## The band gaps of crystals that contain oxygen from calculation

I calculated the band gaps of 13 crystals that contain oxygen with WC, using Quantum ESPRESSO 7.5, and collect the results in the table below. I took the crystal structures from earlier relaxations performed with PBE. Unlike the other columns, the mean atomic mass is not a result of the calculations but is fixed by the formula.

```
crystal     structure  mean atomic mass (u)  band gap (eV)
La3LuO6            Cm                    69          3.812
Hf3NbO8          Amm2                    63          0.000
Ba2HfTiO6       Fm-3m                    60          2.395
Sr3Hf2NbO9     P4/mmm                    57          0.000
Ga2InBiO6          R3                    56          1.800
Ba2TiSnO6      P4/mmm                    54          1.602
SnO2           rutile                    50          0.481
Zr5TiO6           P-6                    50          0.000
VWO4               Pc                    50          0.000
KNaNbBiO6        Pmmm                    46          0.000
KNaTaNbO6        Pmmm                    43          1.794
Ca2ZrSnO6      P4/mmm                    39          2.483
FeO         rock salt                    36          0.000
```

I see no systematic connection between the mean atomic mass and the band gap in these data.